The band gap and formation energy of 12 crystals that contain yttrium appear in the table that follows. They come from calculations with PBEsol, carried out in Quantum ESPRESSO.

```
crystal              structure  band gap (eV)  formation energy (eV/atom)
Y2ScAl2In3N8                Pm          1.405                       -0.89
RbY2AgF8                  P2/m          2.929                       -3.36
YNi2SiB2                I4/mmm          0.000                       -0.20
YGa2InN4                 I-4m2          0.264                       -0.46
YAl2Ga5O12                  R3          3.075                       -2.39
YSc3Ga2N6                   Cm          1.958                       -1.33
Y3Al3Ga2N8                  Cm          0.932                       -1.06
YAlO3                      R32          4.151                       -3.19
YAl3                Cu3Au type          0.000                       -0.45
YTaO4                    I-4m2          2.616                       -3.27
YAl2N3                  Cmc2_1          2.183                       -1.54
YScO3         cubic perovskite          2.352                       -3.18
```

As a general tendency, where the band gap is larger, the formation energy is lower. This does not hold for every pair. Although the band gap of YAl2Ga5O12 (3.075 eV) is larger than that of YTaO4 (2.616 eV), the formation energy of YAl2Ga5O12 is higher: -2.39 eV/atom against -3.27 eV/atom. If we group together the 4 crystals that contain oxygen, their band gaps average 3.048 eV. The other crystals average 1.209 eV.